### Outward shift of the neighbours and maximum shift of a host atom of silicon vacancies

Here we have 14 silicon vacancies, and for each one the table lists the outward shift of the neighbours and maximum shift of a host atom, which we calculated with PBEsol in VASP.

```
crystal    crystal structure                                                                  defect  mean outward shift of neighbours (Å)  max. shift of a host atom (Å)
Hf5Si2C3                R-3m                                            Si vacancy, cell of 29 atoms                                 -0.02                           0.07
TiSi2O6                 C222                                            Si vacancy, cell of 35 atoms                                 -0.30                           1.21
NbSi3C4                  R3m                              Si vacancy (site 1 of 3), cell of 31 atoms                                  0.20                           0.21
Si3N4                 P6_3/m                                            Si vacancy, cell of 41 atoms                                  0.09                           0.18
Ti3MoSi8                C222                    Si vacancy (next to 5 Si and 5 Ti), cell of 35 atoms                                 -0.04                           0.14
Si5Ge3Sn4                 Cm                              Si vacancy (site 1 of 5), cell of 35 atoms                                 -0.42                           0.58
Si7Sn                  P-43m                             Si vacancy (next to 4 Si), cell of 31 atoms                                 -0.29                           0.56
SiGeN2O                   Cm  Si vacancy, −2.25% biaxial strain in the (100) plane, cell of 29 atoms                                 -0.06                           0.50
Si5GeSn2                 R3m                             Si vacancy (next to 4 Sn), cell of 31 atoms                                 -0.32                           0.42
HfTiSi2O8                 P3                              Si vacancy (site 2 of 2), cell of 35 atoms                                 -0.44                           1.95
Si3Sn                   P3m1                             Si vacancy (next to 4 Si), cell of 35 atoms                                 -0.58                           2.13
BaSi6N8O                Imm2                      Si vacancy (next to 3 N and 1 O), cell of 31 atoms                                  0.09                           0.24
Si5GeSnC5                 Cm                              Si vacancy (site 2 of 5), cell of 35 atoms                                  0.34                           0.43
Si4GeC3                P-4m2                              Si vacancy (next to 4 C), cell of 31 atoms                                  0.17                           0.19
```

Among these crystals, the Si vacancy in Si3Sn has the largest maximum shift of a host atom, 2.13 Å, while the Si vacancy in Hf5Si2C3 has the smallest, 0.07 Å. There's a tendency here in the other direction. Where the maximum shift of a host atom is larger, the outward shift of the neighbours is usually smaller. Not every crystal fits, though. The Si vacancy in Si5GeSnC5 has a maximum shift of a host atom of 0.43 Å against 0.14 Å for the Si vacancy in Ti3MoSi8, but its outward shift of the neighbours, at 0.34 Å, is larger than the -0.04 Å of the Si vacancy in Ti3MoSi8. Averaged over the 3 crystals that contain titanium, the maximum shift of a host atom is 1.10 Å, while the others come to 0.50 Å.